Density of states near the Fermi level, surface energy and mean nearest-neighbour distance of films with (11-20) faces

Quantum ESPRESSO calculations at the PBEsol level were carried out for 11 films with (11-20) faces, and the resulting density of states near the Fermi level, surface energy and mean nearest-neighbour distance are tabulated below.

```
crystal         crystal structure   film  DOS within 0.2 eV of the Fermi level (states/eV per atom)  surface energy (J/m²)  mean nearest-neighbour distance (Å)
CoPtSi4(11-20)               R-3m  7.7 Å                                                        0.4                    1.6                                2.324
Ta2CN(11-20)                 P3m1  9.7 Å                                                        0.5                    1.8                                2.017
In3NiPd(11-20)               P3m1  4.4 Å                                                        0.5                    1.0                                2.673
HfAs(11-20)              P6_3/mmc  3.8 Å                                                        0.5                    1.2                                2.620
HfWN2(11-20)                P-6m2  7.3 Å                                                        0.5                    2.7                                2.107
Ni2Ge(11-20)             P6_3/mmc  7.9 Å                                                        0.7                    1.5                                2.349
ZrHf2CN(11-20)                R3m  9.7 Å                                                        0.7                    2.8                                2.149
MoP(11-20)                WC type  9.6 Å                                                        0.9                    2.7                                2.403
TiCrSb2(11-20)              P-3m1  4.0 Å                                                        1.2                    1.2                                2.665
ZrTi2C(11-20)            P6_3/mmc  6.1 Å                                                        1.2                    2.5                                2.248
Y(11-20)                      hcp  3.6 Å                                                        3.3                    1.2                                3.372
```

Where the surface energy is higher, the mean nearest-neighbour distance is, as a rule, smaller. An exception is formed by MoP(11-20) and Ta2CN(11-20): the surface energy of MoP(11-20) (2.7 J/m²) is higher than that of Ta2CN(11-20) (1.8 J/m²), yet its mean nearest-neighbour distance (2.403 Å) is larger than that of Ta2CN(11-20) (2.017 Å). The 3 crystals that contain nitrogen have a mean surface energy of 2.4 J/m², the others one of 1.6 J/m².